### Distance to the site's neighbours and change in volume per atom of point defects in crystals that contain germanium

The table lists distance to the site's neighbours and change in volume per atom for 10 point defects in crystals that contain germanium. All values were calculated with PET-OMat-S in UPET.

```
crystal     crystal structure                      defect  mean distance to neighbours (Å)  change in volume (%)
Ni2Ge                P6_3/mmc  Sb-doped, cell of 36 atoms                            2.602                   1.6
SiGe3                    C2/m  In-doped, cell of 32 atoms                            2.598                   2.1
Si5Ge3Sn2                 R3m                    11.1% As                            2.584                   0.2
Si6Ge5Sn                 P3m1                    5.56% Al                            2.475                   0.6
SiGe              zinc blende  As-doped, cell of 32 atoms                            2.466                   0.1
Ge                   P6_3/mmc  Co-doped, cell of 48 atoms                            2.315                  -0.9
GeO2                 I4_1/amd  Ag-doped, cell of 30 atoms                            2.059                   3.3
Si3GeSn2N8                 Pm                     12.5% C                            1.956                   2.3
CaAg2GeO4               I-42m   N-doped, cell of 32 atoms                            1.832                  -0.6
SiGeO4                     Cc                    16.7% Al                            1.750                   2.0
```

The largest distance to the site's neighbours belongs to Sb-doped Ni2Ge (2.602 Å). The smallest distance to the site's neighbours belongs to SiGeO4 with 16.7% Al (1.750 Å). Knowing the distance to the site's neighbours of a crystal here does not help predict its change in volume per atom.

Group the crystals by whether they contain oxygen. There are 3 that do, with a mean distance to the site's neighbours of 1.880 Å. The others have a mean of 2.428 Å. A similar distance to the site's neighbours does not mean a similar change in volume per atom. In-doped SiGe3 and Si5Ge3Sn2 with 11.1% As show this: 2.598 Å and 2.584 Å, but 2.1 % and 0.2 %.